This table covers 16 tellurium vacancies. Their defect formation energy and gap between filled and empty levels come from rev-vdW-DF2 calculations run in Quantum ESPRESSO 7.5.

\begin{tabular}{lrrrr}
\hline
crystal & crystal structure & defect & defect formation energy (eV) & gap between filled and empty levels (eV) \\
\hline
Mo2Te2SeS & P3m1 & Te vacancy (site 4 of 4), cell of 35 atoms & 2.009 & 0.00 \\
Ge2SbAsTe5 & P3m1 & Te vacancy (next to 3 Ge and 3 Sb), cell of 35 atoms & 1.832 & 0.00 \\
W3MoTe4Se4 & P3m1 & Te vacancy (site 4 of 4), cell of 35 atoms & 2.363 & 0.00 \\
GeSnTeS & R3m & Te vacancy, cell of 27 atoms & 2.071 & 0.00 \\
Mo4Te5SeS2 & Pm & Te vacancy (site 5 of 5), cell of 23 atoms & 2.637 & 0.05 \\
WMoTeS3 & P3m1 & Te vacancy, cell of 23 atoms & 1.451 & 0.11 \\
WMoTe3S & P3m1 & Te vacancy (site 1 of 3), cell of 23 atoms & 2.327 & 0.12 \\
Ge2TeSe & R3m & Te vacancy, cell of 27 atoms & 2.455 & 0.13 \\
GeSb2Te4 & R3m & Te vacancy (next to 3 Sb), cell of 27 atoms & 1.494 & 0.13 \\
WMo3Te8 & Imm2 & Te vacancy (site 3 of 4), cell of 23 atoms & 2.823 & 0.15 \\
YGe2SbTe5 & P3m1 & Te vacancy (next to 3 Ge and 3 Sb), cell of 35 atoms & 2.244 & 0.18 \\
Mo4Te6SeS & Pm & Te vacancy (site 4 of 6), cell of 23 atoms & 2.496 & 0.20 \\
MoTeSe & Cm & Te vacancy (site 1 of 4), cell of 23 atoms & 2.153 & 0.24 \\
W2Te3Se & P3m1 & Te vacancy (site 3 of 3), cell of 23 atoms & 2.417 & 0.24 \\
GeBiSb3Te7 & P3m1 & Te vacancy (site 5 of 7), cell of 35 atoms & 1.880 & 0.28 \\
WTeSe & P-6m2 & Te vacancy, cell of 23 atoms & 2.089 & 0.33 \\
\hline
\end{tabular}

The Te vacancy in WMo3Te8 has the highest defect formation energy, 2.823 eV, while the Te vacancy in WMoTeS3 has the lowest, 1.451 eV. The defect formation energy and the gap between filled and empty levels vary here without an evident connection. Split by whether they contain antimony, the crystals differ in mean defect formation energy: 1.863 eV for those 4, 2.274 eV for the others. The Te vacancy in GeSnTeS and the Te vacancy in WTeSe have nearly the same defect formation energy, 2.071 eV and 2.089 eV, but clearly different gaps between filled and empty levels: 0.00 eV and 0.33 eV.

Defect energies are for neutral defects and for atoms exchanged with the pure elements.